Formation energy, mean nearest-neighbour distance and density of crystals that contain nickel

We calculate the formation energy, mean nearest-neighbour distance and density of 19 crystals that contain nickel. We use PBEsol and run the calculations in VASP. The table below shows the results.

| crystal | structure | formation energy (eV/atom) | mean nearest-neighbour distance (Å) | density (g/cm³) |
|---|---|---|---|---|
| K2NiF4 | I4/mmm | −2.3384 | 2.17 | 3.4 |
| NiPd3Pt2Si2Ge | Pm | −0.6634 | 2.40 | 12.0 |
| VCrNi8 | P4/m | −0.1108 | 2.45 | 9.0 |
| Co2NiSe4 | spinel | −0.3995 | 2.28 | 7.1 |
| Zr2HfAl3Ni3 | Amm2 | −0.6636 | 2.55 | 7.4 |
| Ni8Si7Ge | Pm | −0.5593 | 2.27 | 6.4 |
| Fe2Ni3 | R-3m | −0.0047 | 2.46 | 8.9 |
| Li2FeNiO4 | I-4m2 | −1.5030 | 1.91 | 4.9 |
| La2Zn3Ni3PdGe3 | P3m1 | −0.4915 | 2.60 | 8.2 |
| ZnIn4NiO8 | F-43m | −1.4194 | 2.05 | 6.7 |
| NiCu2Ag3Sn2 | Amm2 | 0.0239 | 2.70 | 9.8 |
| Li6NiPb2 | P-62m | −0.1005 | 2.70 | 5.3 |
| CoNiSe2 | P-3m1 | −0.2624 | 2.43 | 8.0 |
| Ti2CoNiO6 | R3 | −2.1546 | 1.90 | 5.2 |
| NiIrW4 | R-3m | 0.7457 | 2.53 | 16.4 |
| Fe6NiAg | P-6m2 | 0.2805 | 2.43 | 9.2 |
| Ni4CuAgSnSb | I-4m2 | −0.1183 | 2.56 | 9.9 |
| CaNiCuP2 | I-4m2 | −0.7896 | 2.42 | 5.2 |
| Ni2BC | Pmma | 0.2371 | 1.83 | 7.4 |

The formation energy and the density tend to rise together. A higher formation energy usually goes with a higher density. An exception is Ni2BC against NiPd3Pt2Si2Ge. Its formation energy is higher (0.2371 eV/atom against −0.6634 eV/atom), yet its density is lower (7.4 g/cm³ against 12.0 g/cm³). Li6NiPb2 and La2Zn3Ni3PdGe3 give one more counterexample. Here Li6NiPb2 has the higher formation energy: −0.1005 eV/atom versus −0.4915 eV/atom. But the density of Li6NiPb2 is 5.3 g/cm³, and that value is lower than the 8.2 g/cm³ of La2Zn3Ni3PdGe3. The density ranges from 3.4 g/cm³ for K2NiF4 to 16.4 g/cm³ for NiIrW4. Group the crystals. Those that contain oxygen (3 of them) average 5.6 g/cm³ in density. The remaining ones average 8.3 g/cm³.